### Minimum direct gaps of crystals with the zinc-blende structure

Below you'll find the minimum direct gaps of 9 crystals with the zinc-blende structure. Everything was calculated in Elk at the PBE+SOC level. Before any of this, the crystal structures were relaxed using PBE. The mean atomic mass follows directly from the chemical formula, so no calculation was needed for it.

| crystal | mean atomic mass (u) | minimum direct gap (eV) |
|---|---|---|
| MgSe | 51.64 | 2.409 |
| SiC | 20.05 | 4.526 |
| SiGe | 50.36 | 1.286 |
| MgO | 20.15 | 3.462 |
| InP | 72.90 | 0.417 |
| AlP | 28.98 | 3.067 |
| GaN | 41.87 | 1.548 |
| MgS | 28.18 | 3.337 |
| MgTe | 75.95 | 2.060 |

- The range of minimum direct gap runs from 0.417 eV for InP up to 4.526 eV for SiC.
- Crystals with a higher mean atomic mass mostly have a smaller minimum direct gap.
- It doesn't hold for MgSe compared with GaN. Its mean atomic mass is higher (51.64 u against 41.87 u), yet its minimum direct gap, at 2.409 eV, is larger than that of GaN, at 1.548 eV.
- In the series MgO 3.462 eV, MgS 3.337 eV, MgSe 2.409 eV, MgTe 2.060 eV, one element moves down its group, and minimum direct gap decreases every time.